Crystals that contain molybdenum: density, transverse speed of sound and shear modulus

The table lists density, transverse speed of sound and shear modulus for 14 crystals that contain molybdenum. All values were calculated with PET-OMat-S in UPET.

\begin{tabular}{lrrrr}
\hline
crystal & structure & density (g/cm³) & transverse speed of sound (km/s) & shear modulus (GPa) \\
\hline
Ta2MoC3 & C2/m & 12.5 & 3.817 & 181.7 \\
NbCr2MoN2 & P4mm & 8.1 & 4.135 & 138.1 \\
WMoSi2Ge2 & Amm2 & 9.2 & 3.863 & 137.5 \\
Cr4MoAs4C & P3m1 & 7.7 & 3.543 & 97.0 \\
Re5Mo3 & P4/mmm & 16.5 & 2.404 & 95.0 \\
Ti2Mo2C3 & R3m & 6.7 & 3.691 & 91.5 \\
MnMo3 & R-3m & 9.8 & 3.046 & 90.9 \\
ZrMoN2 & P4/mmm & 8.0 & 3.358 & 90.6 \\
Zr3VRuMoSi3 & Pm & 6.8 & 3.478 & 82.3 \\
TiMo3 & Cmmm & 8.8 & 2.884 & 73.0 \\
NbMo & CsCl type & 9.3 & 2.454 & 55.8 \\
Cd3Mo & Cu3Au type & 9.4 & 2.417 & 55.1 \\
TiAlCoMo & F-43m & 6.7 & 2.307 & 35.4 \\
Cu3Mo2 & P4/nmm & 9.5 & 1.541 & 22.5 \\
\hline
\end{tabular}

A higher transverse speed of sound mostly goes with a higher shear modulus here. Against this trend, the shear modulus of Zr3VRuMoSi3 (82.3 GPa) is lower than that of Re5Mo3 (95.0 GPa), even though the transverse speed of sound of Zr3VRuMoSi3 (3.478 km/s) is higher than that of Re5Mo3 (2.404 km/s).